Crystals of four elements: effective electron mass and maximum zone-centre phonon frequency without LO shift

We run rev-vdW-DF2 calculations in VASP on 6 crystals of four elements and collect their effective electron mass and maximum zone-centre phonon frequency without LO shift in the table below.

```
crystal    structure  electron mass (mₑ)  max. phonon at Γ, no LO shift (cm⁻¹)
Mo2TeSeS2       P3m1               0.588                                420.23
Al2B2AsN3       Pmm2               0.326                               1428.88
ZnPbSeS         P3m1               0.308                                248.90
ZnSnSeS        P-6m2               0.218                                358.21
CdPbSeS          R3m               0.213                                202.85
Ag2PbPI         P3m1               0.152                                274.34
```

The effective electron mass runs from 0.152 mₑ for Ag2PbPI up to 0.588 mₑ for Mo2TeSeS2. Effective electron mass and maximum zone-centre phonon frequency without LO shift tend to move together here: a larger effective electron mass usually comes with a higher maximum zone-centre phonon frequency without LO shift.

Take Mo2TeSeS2 and Al2B2AsN3. The effective electron mass of Mo2TeSeS2 is larger, 0.588 mₑ against 0.326 mₑ, but its maximum zone-centre phonon frequency without LO shift, 420.23 cm⁻¹, is lower than that of Al2B2AsN3, 1428.88 cm⁻¹. If we split the table, the 3 crystals that contain lead average 0.224 mₑ in effective electron mass, while the rest average 0.377 mₑ.